Distance to the site's neighbours and substitution energy of bromine-doped crystals

The table lists the distance to the site's neighbours and substitution energy of 17 bromine-doped crystals, as calculated with PBE in VASP.

| crystal | crystal structure | defect | mean distance to neighbours (Å) | substitution energy (eV) |
|---|---|---|---|---|
| ZnS | wurtzite | Br-doped, cell of 36 atoms | 2.680 | 1.9 |
| MgZnSe2 | P3m1 | Br-doped, cell of 36 atoms | 2.804 | 1.3 |
| Mg4Te2SeS | Pm | Br-doped, cell of 32 atoms | 2.919 | 1.3 |
| Cu3AuSO | R3m | Br-doped, cell of 24 atoms | 2.546 | 1.2 |
| Zn3Cd2SeS4 | R3m | Br-doped, cell of 30 atoms | 2.754 | 1.2 |
| KNaLi2Se2 | P4mm | Br-doped, cell of 24 atoms | 2.730 | 0.9 |
| Cd3SeS2 | P3m1 | Br-doped, cell of 36 atoms | 2.925 | 0.5 |
| Zn4TeS3 | P-43m | Br-doped, cell of 32 atoms | 2.712 | 0.4 |
| NaCl | rock salt | Br-doped, cell of 32 atoms | 2.920 | 0.4 |
| Cd4Se3S | P-43m | Br-doped, cell of 32 atoms | 2.959 | 0.3 |
| CsCl | CsCl type | Br-doped, cell of 32 atoms | 3.701 | 0.3 |
| CuBiSeO | P4/nmm | Br-doped, cell of 32 atoms | 3.266 | 0.1 |
| Sn3TeSe2 | P-3m1 | Br-doped, cell of 24 atoms | 3.238 | 0.0 |
| Sb4Te3S3 | – | Br-doped, sheet, cell of 20 atoms | 3.183 | -0.1 |
| Sb4Te3Se3 | P-1 | Br-doped, cell of 30 atoms | 3.103 | -0.2 |
| InTe | rock salt | Br-doped, cell of 32 atoms | 3.222 | -0.4 |
| Cd3TeSe2 | P-3m1 | Br-doped, cell of 24 atoms | 3.076 | -1.3 |

A tendency can be seen for the substitution energy to be lower in crystals whose distance to the site's neighbours is larger. An exception is found for Br-doped CsCl and Br-doped Cd3TeSe2: the distance to the site's neighbours of Br-doped CsCl is larger (3.701 Å against 3.076 Å), yet its substitution energy is higher (0.3 eV against -1.3 eV). Although the distance to the site's neighbours is nearly the same for Br-doped ZnS (2.680 Å) and Br-doped Zn4TeS3 (2.712 Å), their substitution energy is not: 1.9 eV for Br-doped ZnS, 0.4 eV for Br-doped Zn4TeS3. The 4 crystals that contain zinc have a mean distance to the site's neighbours of 2.737 Å, the others one of 3.061 Å. Of all crystals in the table, Br-doped Cu3AuSO has the smallest distance to the site's neighbours (2.546 Å) and Br-doped CsCl the largest (3.701 Å). Defect energies are for neutral defects, with atoms exchanged with the pure elements.